Calculated with r2SCAN in VASP, the volume per atom, formation energy and density of 10 crystals of space group Pm that contain silicon are listed here. The mean atomic mass column follows directly from each formula.

```
crystal,volume per atom (Å³),formation energy (eV/atom),density (g/cm³),mean atomic mass (u)
WSiC2,11.66,0.2540,8.4,59.0
CoNi5Pd2Si8,12.58,-0.4621,6.5,49.4
HfCo2NiSi4,12.84,-0.3557,7.6,58.4
HfTiTa2Si8,15.01,-0.3925,7.5,67.7
Ti3WSi2Ge2,15.36,-0.3058,7.1,66.1
PdPtSiGe,15.65,-0.5305,10.7,100.6
SiSnPbC,22.69,0.8493,6.7,91.5
SiGeSn4P8,25.79,0.1892,3.8,58.8
Si6Ge3Sn7,26.71,0.1763,4.7,76.1
K6Au2Si5Ge3,29.66,-0.2429,3.5,61.7
```

Crystals with a larger volume per atom mostly have a lower density. An exception is PdPtSiGe. Its volume per atom, 15.65 Å³, is larger than that of CoNi5Pd2Si8, 12.58 Å³, but its density, 10.7 g/cm³, is higher than the 6.5 g/cm³ of CoNi5Pd2Si8. PdPtSiGe is denser than CoNi5Pd2Si8 despite a larger volume per atom. Its atoms are heavier on average, at 100.6 u against 49.4 u, and that accounts for the difference. Not all of these crystals are necessarily possible to make, which these calculations cannot show, and some exist only on paper.